### Computed maximum atomic spin moments for crystals that contain nitrogen

The table lists the maximum atomic spin moments of 14 crystals that contain nitrogen, calculated with SCAN in VASP. The calculations start from structures relaxed earlier with PBEsol. No calculation is needed for the mean atomic mass, which follows from the formula.

```
crystal	structure	max. spin moment of an atom (μB)	mean atomic mass (u)
Hf2Ru3N5	I4/mmm	0.00	73.0
Hf2VCN2	I4mm	0.00	74.7
Lu2MoN2O2	P-6m2	0.94	72.3
Co3Ni3N2	P321	1.25	47.6
Mg2VBiN4	I-4m2	1.43	45.6
Ba3FeN3	P6_3/m	1.71	72.8
Sr3FeN3	P6_3/m	1.86	51.5
Fe2N	Pbcn	1.97	41.9
Fe2N	P-31m	2.05	41.9
Ca3FeN3	P6_3/m	2.06	31.2
CrN	I4/mmm	2.55	33.0
CrWMoN3	R32	2.61	62.3
Fe3NiN	Pm-3m	2.67	48.0
Sc2MnSiN4	P-6m2	4.14	28.6
```

- Where the mean atomic mass is higher, the maximum atomic spin moment is mostly smaller.
- A counterexample is CrWMoN3, whose mean atomic mass of 62.3 u is higher than the 45.6 u of Mg2VBiN4, while its maximum atomic spin moment, 2.61 μB, is larger than the 1.43 μB found for Mg2VBiN4.
- The series Ca3FeN3 2.06 μB, Sr3FeN3 1.86 μB, Ba3FeN3 1.71 μB changes one element down a group, and the maximum atomic spin moment decreases at each step.
- Hf2Ru3N5 and Ba3FeN3 have nearly the same mean atomic mass, 73.0 u and 72.8 u, but clearly different values of maximum atomic spin moment, 0.00 μB and 1.71 μB.